**Mean nearest-neighbour distance and bulk modulus for a set of crystals of four elements**

The table lists the mean nearest-neighbour distance and bulk modulus of 15 crystals of four elements. All values were calculated with PBE+D3(BJ) in the unnamed code.

| crystal | structure | mean nearest-neighbour distance (Å) | bulk modulus (GPa) |
|---|---|---|---|
| In4TeSe2S | Cm | 2.643 | 26.18 |
| GaInTeSe | R3m | 2.638 | 26.30 |
| TiSn3Se4S4 | P3m1 | 2.595 | 36.23 |
| Ga3InTe2Se2 | P3m1 | 2.574 | 27.88 |
| GeSnSe2S2 | P3m1 | 2.565 | 36.24 |
| Ga2In2Se3S | P3m1 | 2.541 | 28.65 |
| Al4Te2SeS | P3m1 | 2.517 | 29.21 |
| WMoSe2S2 | Pm | 2.446 | 60.73 |
| ReMoSe2S2 | P3m1 | 2.437 | 55.80 |
| ReWSeS3 | P3m1 | 2.420 | 51.16 |
| NbW2MoS8 | Pmm2 | 2.411 | 62.62 |
| ZnCdSn2O6 | R3 | 2.071 | 138.75 |
| InBAsN | P-6m2 | 2.011 | 65.34 |
| GaBAsN | P-6m2 | 1.898 | 73.12 |
| AlBAsN | P-6m2 | 1.876 | 79.03 |

For mean nearest-neighbour distance, In4TeSe2S stands at the top with 2.643 Å. AlBAsN stands at the bottom with 1.876 Å. Bulk modulus and mean nearest-neighbour distance mostly run in opposite directions. A higher bulk modulus usually comes with a smaller mean nearest-neighbour distance. An exception is TiSn3Se4S4. Its bulk modulus of 36.23 GPa is higher than the 28.65 GPa of Ga2In2Se3S. Its mean nearest-neighbour distance of 2.595 Å is larger than the 2.541 Å of Ga2In2Se3S. Another exception involves GeSnSe2S2 and Al4Te2SeS. GeSnSe2S2 has the higher bulk modulus, with 36.24 GPa compared with 29.21 GPa for Al4Te2SeS. Even so, its mean nearest-neighbour distance of 2.565 Å is larger than the 2.517 Å of Al4Te2SeS.